We calculated the density of states near the Fermi level and formation energy of 10 crystals that contain selenium. The method was rev-vdW-DF2, and the program was VASP. The results fill the table below. The mean atomic mass is simply worked out from the chemical formula, not from the calculations.

| crystal | structure | mean atomic mass (u) | DOS within 0.2 eV of the Fermi level (states/eV per atom) | formation energy (eV/atom) |
|---|---|---|---|---|
| Ga2SeSO | P-6m2 | 53 | 0.144 | -0.755 |
| SnSe | NiAs type | 99 | 0.175 | -0.408 |
| Hf3Te2Se4 | P-3m1 | 123 | 0.186 | -1.164 |
| MoSnTeSe3 | P3m1 | 97 | 0.289 | -0.288 |
| Pt3TeSe5 | P31m | 123 | 0.296 | -0.368 |
| CrFeSe2 | P-4m2 | 66 | 0.507 | -0.276 |
| VCrTe2Se2 | P-6m2 | 86 | 0.530 | -0.328 |
| PdReTe2Se2 | Pm | 118 | 0.549 | -0.069 |
| NbFeTe2Se2 | P2/m | 94 | 0.673 | -0.360 |
| CuSe | wurtzite | 71 | 0.761 | -0.095 |

The density of states near the Fermi level ranges from 0.144 states/eV per atom for Ga2SeSO up to 0.761 states/eV per atom for CuSe. Sort the crystals by density of states near the Fermi level, and the formation energy mostly climbs along with it. NbFeTe2Se2 and CrFeSe2 go against the trend. The density of states near the Fermi level is 0.673 states/eV per atom for NbFeTe2Se2 and 0.507 states/eV per atom for CrFeSe2. But the formation energy is -0.360 eV/atom for NbFeTe2Se2 and -0.276 eV/atom for CrFeSe2, so it is lower for NbFeTe2Se2.

These are calculated results. They do not show whether all of the crystals can be made, and some of them exist only on paper.